# The change in volume per atom and distance to the site's neighbours of point defects in crystals that contain silicon

In this table you will find 8 point defects in crystals that contain silicon. I computed their change in volume per atom and distance to the site's neighbours with BEEF-vdW, running VASP 6.6.1.

```json
[
  {"crystal": "SiTe2", "crystal structure": "CdI2 type", "defect": "11.1% Au", "change in volume (%)": -0.09, "mean distance to neighbours (Å)": 2.817},
  {"crystal": "Si4GeC2", "crystal structure": "R3m", "defect": "Al-doped, cell of 42 atoms", "change in volume (%)": 0.02, "mean distance to neighbours (Å)": 2.327},
  {"crystal": "AlCo2Si2", "crystal structure": "P-3m1", "defect": "Ga-doped, cell of 45 atoms", "change in volume (%)": 0.71, "mean distance to neighbours (Å)": 2.612},
  {"crystal": "SiO2", "crystal structure": "P3_221", "defect": "Pd-doped, cell of 54 atoms", "change in volume (%)": 1.78, "mean distance to neighbours (Å)": 1.939},
  {"crystal": "CoSi2", "crystal structure": "fluorite", "defect": "Mg-doped, cell of 24 atoms", "change in volume (%)": 2.32, "mean distance to neighbours (Å)": 2.435},
  {"crystal": "WSi2", "crystal structure": "P6_222", "defect": "16.7% S", "change in volume (%)": 2.50, "mean distance to neighbours (Å)": 2.671},
  {"crystal": "Si3N4", "crystal structure": "P6_3/m", "defect": "Se-doped, cell of 28 atoms", "change in volume (%)": 3.07, "mean distance to neighbours (Å)": 1.982},
  {"crystal": "HfNi2Si2", "crystal structure": "I4/mmm", "defect": "Sn-doped, cell of 25 atoms", "change in volume (%)": 3.50, "mean distance to neighbours (Å)": 2.480}
]
```

If we sort the table by distance to the site's neighbours, Pd-doped SiO2 comes at one end with 1.939 Å and SiTe2 with 11.1% Au at the other with 2.817 Å. Here change in volume per atom and distance to the site's neighbours do not follow each other in any obvious way.